## Ionisation energy, electron affinity and minimum direct gap of films with (10-10) faces

For each of 17 films with (10-10) faces, the table shows the ionisation energy, electron affinity and minimum direct gap. These figures were computed with HSE06@PBE, using GPAW 26.7.0. The crystal structures were relaxed beforehand with r2SCAN.

```
crystal,crystal structure,film,ionisation energy (eV),electron affinity (eV),minimum direct gap (eV)
HfSiO4(10-10),P6_3mc,5.1 Å,8.886,2.5,6.340
MgO(10-10),wurtzite,5.7 Å,6.876,2.3,4.650
MgS(10-10),wurtzite,10.5 Å,7.088,2.8,4.297
CsCdBr3(10-10),P6_3/mmc,19.8 Å,6.532,2.4,4.104
YAuO2(10-10),P6_3/mmc,6.1 Å,6.137,2.4,3.768
AlInO3(10-10),P6_3/mmc,5.7 Å,7.220,4.1,3.157
ZnPbSeS(10-10),P6_3mc,6.8 Å,5.912,3.2,2.876
MgZn2Cd3O6(10-10),P31m,5.1 Å,7.109,4.3,2.786
ZnO(10-10),wurtzite,8.4 Å,7.238,4.6,2.668
CdPbSe2(10-10),P6_3mc,3.7 Å,5.519,3.6,2.228
GaP(10-10),wurtzite,16.6 Å,5.614,3.5,2.218
SiSn(10-10),wurtzite,"3.7 Å, H-capped",5.226,3.1,2.083
Mg3Se2S(10-10),P-3m1,6.6 Å,4.883,3.1,1.783
Ga6SbAs5(10-10),P31m,6.1 Å,5.533,4.2,1.742
InP(10-10),wurtzite,10.8 Å,5.535,3.9,1.630
AlGaInAs3(10-10),P6_3mc,10.6 Å,5.192,3.7,1.465
Pb6Te5Se(10-10),P-3m1,3.9 Å,4.792,3.9,0.908
```

Where the minimum direct gap is larger, the ionisation energy is mostly higher too. Compare CsCdBr3(10-10) with ZnO(10-10). With 4.104 eV against 2.668 eV, CsCdBr3(10-10) has the larger minimum direct gap. Its ionisation energy, however, is lower, at 6.532 eV against 7.238 eV. The minimum direct gap is largest for HfSiO4(10-10), at 6.340 eV, and smallest for Pb6Te5Se(10-10), at 0.908 eV.